### Calculation results for sheets that contain silicon, electron affinity, ionisation energy and band gap

The table covers 8 sheets that contain silicon. Its columns give the electron affinity, ionisation energy and band gap. Every value comes from a calculation with HSE06@PBE in GPAW 26.7.0. Before these calculations, the structures had been relaxed with PBE+D3(BJ).

| crystal | form | electron affinity (eV) | ionisation energy (eV) | band gap (eV) |
|---|---|---|---|---|
| SiGe5P6 | single layer | 3.6 | 6.00 | 2.36 |
| SiGe2P3 | single layer | 3.6 | 6.02 | 2.46 |
| SiGeP2 | single layer | 3.6 | 6.04 | 2.39 |
| SiP | single layer | 3.6 | 6.15 | 2.57 |
| SiSn3S8 | single layer | 5.1 | 7.15 | 2.02 |
| SiS2 | single layer | 2.8 | 7.20 | 4.39 |
| Si2CO2 | 3 layers | 4.0 | 7.94 | 3.95 |
| Hg2SiO4 | 2 layers | 3.7 | 7.99 | 4.25 |

In most pairs of crystals, the one with the higher ionisation energy also has the larger band gap. SiSn3S8 is an exception. Its ionisation energy is higher than that of SiGe2P3, 7.15 eV against 6.02 eV. Yet its band gap is smaller, 2.02 eV against 2.46 eV. 4 crystals in the table contain phosphorus. Their mean band gap is 2.44 eV. The others average 3.65 eV.